Crystals of space group P4mm that contain silver: mean nearest-neighbour distances

Calculations with MACE-MPA-0, run in MACE 0.3.16, supply the mean nearest-neighbour distances of the 12 crystals of space group P4mm that contain silver in the table. The formula alone determines the mean atomic mass, so this column is not a calculated result.

```
crystal       mean atomic mass (u)  mean nearest-neighbour distance (Å)
In4Ag3Sn                    112.70                                 3.08
Cu2AgPt                     107.51                                 2.61
Co3Ag3Sb2                    92.99                                 2.66
Ga2Fe3Co3Ag2                 69.95                                 2.57
AlCu2Ag                      65.49                                 2.58
Al3Ni2Ag3                    65.24                                 2.61
AlNiCuAg                     64.27                                 2.54
TiAlCuAg                     61.57                                 2.65
TiAlNiAg                     60.35                                 2.60
Al2NiCu2Ag                   57.94                                 2.55
Al2CuAg                      56.34                                 2.68
Al9NiAgIr                    50.14                                 2.68
```

In this set, the mean nearest-neighbour distance does not follow the mean atomic mass in any recognizable way. AlNiCuAg has the smallest mean nearest-neighbour distance of the set and In4Ag3Sn the largest, with 2.54 Å and 3.08 Å.